## Table of crystals of space group P6_3/mcm that contain gallium: lattice parameter a, density and band gap

The table lists the lattice parameter a, density and band gap of 7 crystals of space group P6_3/mcm that contain gallium. All values were calculated with PBEsol in VASP 6.6.1.

\begin{tabular}{lrrr}
\hline
crystal & a (Å) & density (g/cm³) & band gap (eV) \\
\hline
Hf5GaSn3 & 8.532 & 12.081 & 0.000 \\
Y5Ga3 & 8.495 & 5.370 & 0.000 \\
Sr6GaN5 & 6.630 & 4.500 & 0.238 \\
Sc5Ga3 & 8.016 & 4.419 & 0.000 \\
Sr6GaAs5 & 7.765 & 4.049 & 0.533 \\
Sr6GaP5 & 7.592 & 3.357 & 0.722 \\
Hf5Ga3 & 7.907 & 12.043 & 0.000 \\
\hline
\end{tabular}

At the top of the range in density stands Hf5GaSn3, with 12.081 g/cm³. At the bottom stands Sr6GaP5, with 3.357 g/cm³. The density and the band gap tend to move in opposite directions. A higher density is mostly found with a smaller band gap. Against this tendency, the band gap of Sr6GaN5 (0.238 eV) is larger than that of Sc5Ga3 (0.000 eV), although Sr6GaN5 has a higher density (4.500 g/cm³ against 4.419 g/cm³). Averaged over the 3 crystals that contain strontium, the density is 3.969 g/cm³. Averaged over the others, it is 8.478 g/cm³.